This step of the workflow collects the substitution energy and density of states near the Fermi level of 11 point defects in crystals that contain carbon, each calculated with PBEsol using VASP.

| crystal | crystal structure | defect | substitution energy (eV) | DOS within 0.4 eV of the Fermi level (states/eV per atom) |
|---|---|---|---|---|
| Nb2WCN2 | Amm2 | Sb-doped, cell of 30 atoms | 5.287 | 0.15 |
| Zr2TaC2N | I4/mmm | W-doped, cell of 30 atoms | 2.144 | 0.29 |
| Si4GeC | P3m1 | Bi-doped, −2% biaxial strain in the (0001) plane, cell of 24 atoms | 2.001 | 0.23 |
| Zr3TaAl2C2 | P3m1 | B-doped, cell of 32 atoms | 1.472 | 0.42 |
| Si7C | P-4m2 | B-doped, cell of 32 atoms | 1.403 | 0.13 |
| Ta2Nb2C3 | R3m | Mn-doped, cell of 28 atoms | 1.259 | 0.39 |
| Zr8C3N5 | Cm | B-doped, cell of 48 atoms | 0.928 | 0.28 |
| Ti4CN | Cmmm | W-doped, cell of 24 atoms | 0.630 | 0.53 |
| Si5Ge2C | Pmm2 | Sn-doped, cell of 32 atoms | 0.142 | 0.06 |
| Zr2CS | P6_3/mmc | Hf-doped, cell of 32 atoms | 0.057 | 0.22 |
| Si4Ge3Sn4C5 | Pm | N-doped, cell of 32 atoms | −0.987 | 0.17 |

The highest density of states near the Fermi level in the table belongs to W-doped Ti4CN (0.53 states/eV per atom), and the lowest to Sn-doped Si5Ge2C (0.06 states/eV per atom). There is no clear connection here between the substitution energy and the density of states near the Fermi level. Among the crystals, 4 contain silicon. Their mean density of states near the Fermi level is 0.15 states/eV per atom, compared with 0.33 states/eV per atom for the remaining ones. All defects considered here are neutral. Their energies refer to atoms exchanged with the pure elements.